For this table I ran the unnamed code with PBE on 11 crystals that contain boron and took their density and volume per atom from the output.

| crystal | density (g/cm³) | volume per atom (Å³) |
|---|---|---|
| BP (I-4m2) | 2.95 | 11.76 |
| Hf3B2Cl4 (Immm) | 3.46 | 37.29 |
| Nb2B5 (Fd-3m) | 4.70 | 12.11 |
| NaBI4 (I-42m) | 3.27 | 45.75 |
| AuB (rock salt) | 13.21 | 13.06 |
| Ca3B5 (P6/mmm) | 2.22 | 16.30 |
| Al3BAs4 (I-42m) | 3.91 | 20.80 |
| BP (Imm2) | 2.79 | 12.42 |
| BP3 (Aem2) | 1.45 | 29.75 |
| ScBSbP3 (Pmmm) | 2.81 | 26.66 |
| CaB (C2/m) | 1.92 | 22.06 |

As far as I can tell, knowing the volume per atom of a crystal in this set tells you little about its density. If you take the mean atomic mass in u and divide by the volume per atom in Å³, then multiply by 1.6605, you get the density in g/cm³. The volume per atom ranges from 11.76 Å³ for BP (I-4m2) up to 45.75 Å³ for NaBI4.

PBE usually gives volumes slightly larger than measured, and so densities slightly too low.